## Computed electron affinity, ionisation energy and minimum direct gap for films that contain carbon

Listed below are the electron affinity, ionisation energy and minimum direct gap of 10 films that contain carbon, as calculated with PBE0@PBE in GPAW 26.7.0. Before these calculations, the crystal structures had been relaxed with r2SCAN.

```
crystal          crystal structure             film  electron affinity (eV)  ionisation energy (eV)  minimum direct gap (eV)
Rb2CO3(10-11)             P6_3/mcm            4.1 Å                   0.392                    5.27                      4.9
CsCSN(100)                    Pnma           11.9 Å                   0.777                    6.65                      5.9
Li2CN2(100)                 I4/mmm            3.7 Å                   0.896                    6.08                      5.2
CaCN2(11-20)                  R-3m            3.7 Å                   1.233                    6.53                      5.3
SnC(110)               zinc blende  3.6 Å, H-capped                   1.300                    5.87                      4.9
CaC2(010)                     C2/c            4.1 Å                   1.551                    7.19                      5.8
BaMgC2O6(11-20)               R-3m           10.1 Å                   1.609                    8.33                      6.8
CaCd2C3N6(010)                C2/m            5.3 Å                   2.117                    6.40                      4.4
SiC(110)               zinc blende  7.7 Å, H-capped                   2.387                    6.07                      3.8
HfSiC2(11-20)                  R3m            8.3 Å                   2.408                    4.54                      2.3
```

At the top end of the ionisation energy range stands BaMgC2O6(11-20) with 8.33 eV. The bottom end is HfSiC2(11-20) with 4.54 eV. Across the table, a higher ionisation energy is mostly found in crystals whose minimum direct gap is larger. For Rb2CO3(10-11) and SiC(110) the tendency is reversed: minimum direct gap 4.9 eV against 3.8 eV, ionisation energy 5.27 eV against 6.07 eV, so Rb2CO3(10-11) has the larger minimum direct gap but the lower ionisation energy.